This brief collects calculated values of maximum atomic spin moment and work function for 12 films that contain iron. All calculations were done with LDA in Quantum ESPRESSO 7.5. All geometries had been relaxed with PBEsol prior to the calculations reported here.

| crystal | crystal structure | film | max. spin moment of an atom (μB) | work function (eV) |
|---|---|---|---|---|
| FeB(001) | Cmcm | 8.9 Å | 1.55 | 5.37 |
| FeNi3Pt(100) | – | 7 Å, Pt at the surface | 2.66 | 5.63 |
| FeNiPd(010) | Imm2 | 5.3 Å | 2.98 | 4.92 |
| FeRh(0001) | – | 9 Å, Fe at the surface | 2.73 | 4.90 |
| MgFeF4(100) | Cmmm | 13.3 Å | 3.40 | 5.76 |
| FeNi(110) | P4/mmm | 10.5 Å | 2.87 | 4.96 |
| FeNi4(100) | – | 7 Å, Ni at the surface | 2.67 | 5.19 |
| FePt(110) | – | 8 Å, Fe at the surface | 3.06 | 5.32 |
| FePt2Ru(110) | – | 8 Å, Ru at the surface | 2.68 | 5.56 |
| FeCo(110) | CsCl type | 9.9 Å | 2.80 | 5.21 |
| FeRu2(0001) | – | 13 Å, Fe at the surface | 2.47 | 4.89 |
| FePd3(111) | Cu3Au type | 11.0 Å | 3.26 | 5.41 |

At 5.76 eV, the work function of MgFeF4(100) is the largest in the set. At the other end is FeRu2(0001), with 4.89 eV. There is no clear connection between the maximum atomic spin moment and the work function of these crystals.